## Computed minimum direct gap and lattice parameter a for crystals of space group R3 that contain oxygen

For 13 crystals of space group R3 that contain oxygen, the minimum direct gap and lattice parameter a were computed with RPBE in SIESTA, and the results appear in the table. Unlike the other columns, the mean atomic mass required no calculation beyond the formula.

```json
[
  {"crystal": "TaNbCu2O6", "minimum direct gap (eV)": 0.8, "mean atomic mass (u)": 50, "a (Å)": 5.3084},
  {"crystal": "TaNbAg2O6", "minimum direct gap (eV)": 2.2, "mean atomic mass (u)": 59, "a (Å)": 5.6577},
  {"crystal": "Na2TaNbO6", "minimum direct gap (eV)": 2.5, "mean atomic mass (u)": 42, "a (Å)": 5.6113},
  {"crystal": "ScAl2InO6", "minimum direct gap (eV)": 3.2, "mean atomic mass (u)": 31, "a (Å)": 5.1973},
  {"crystal": "Mg2TiSiO6", "minimum direct gap (eV)": 3.4, "mean atomic mass (u)": 22, "a (Å)": 5.0155},
  {"crystal": "Sc2AlInO6", "minimum direct gap (eV)": 3.4, "mean atomic mass (u)": 33, "a (Å)": 5.3338},
  {"crystal": "Li2TaNbO6", "minimum direct gap (eV)": 3.5, "mean atomic mass (u)": 38, "a (Å)": 5.2620},
  {"crystal": "Sc3InO6", "minimum direct gap (eV)": 3.7, "mean atomic mass (u)": 35, "a (Å)": 5.4676},
  {"crystal": "LaYSc2O6", "minimum direct gap (eV)": 4.1, "mean atomic mass (u)": 41, "a (Å)": 5.8767},
  {"crystal": "LaSc2AlO6", "minimum direct gap (eV)": 4.2, "mean atomic mass (u)": 35, "a (Å)": 5.4680},
  {"crystal": "Sc2AlGaO6", "minimum direct gap (eV)": 4.3, "mean atomic mass (u)": 28, "a (Å)": 5.2122},
  {"crystal": "Sc3AlO6", "minimum direct gap (eV)": 4.4, "mean atomic mass (u)": 26, "a (Å)": 5.2726},
  {"crystal": "YSc2AlO6", "minimum direct gap (eV)": 4.4, "mean atomic mass (u)": 30, "a (Å)": 5.3791}
]
```

At one end of the range was LaYSc2O6, with a lattice parameter a of 5.8767 Å. At the other was Mg2TiSiO6, with 5.0155 Å. The lattice parameter a and the mean atomic mass tended to go up together in this table. The tendency did not hold for LaSc2AlO6 and TaNbCu2O6. Although LaSc2AlO6 had the larger lattice parameter a, 5.4680 Å against 5.3084 Å, its mean atomic mass was lower (35 u against 50 u). The lattice parameter a hardly separated TaNbCu2O6 from Sc2AlInO6 (5.3084 Å against 5.3338 Å). The mean atomic mass did, at 50 u against 33 u.